### Table of mean nearest-neighbour distance and density for crystals of two elements

Here we look at 7 crystals of two elements. Their mean nearest-neighbour distance and density were calculated with Stillinger-Weber in LAMMPS and are given in the table. Note for the mean atomic mass: it comes from the formula alone, not from the calculations.

```json
[
  {"crystal": "GaN", "structure": "P4_2/mnm", "mean nearest-neighbour distance (Å)": 1.96, "mean atomic mass (u)": 42, "density (g/cm³)": 5.538},
  {"crystal": "ZnS", "structure": "P3m1", "mean nearest-neighbour distance (Å)": 2.34, "mean atomic mass (u)": 49, "density (g/cm³)": 4.097},
  {"crystal": "ZnSe", "structure": "P4_2/mnm", "mean nearest-neighbour distance (Å)": 2.47, "mean atomic mass (u)": 72, "density (g/cm³)": 4.759},
  {"crystal": "CdS", "structure": "P6_3mc", "mean nearest-neighbour distance (Å)": 2.53, "mean atomic mass (u)": 72, "density (g/cm³)": 4.831},
  {"crystal": "CdSe", "structure": "P4_2/mnm", "mean nearest-neighbour distance (Å)": 2.63, "mean atomic mass (u)": 96, "density (g/cm³)": 5.274},
  {"crystal": "ZnTe", "structure": "P3m1", "mean nearest-neighbour distance (Å)": 2.64, "mean atomic mass (u)": 96, "density (g/cm³)": 5.644},
  {"crystal": "CdTe", "structure": "wurtzite", "mean nearest-neighbour distance (Å)": 2.80, "mean atomic mass (u)": 120, "density (g/cm³)": 5.862}
]
```

Crystals with a larger mean nearest-neighbour distance mostly have a higher mean atomic mass as well.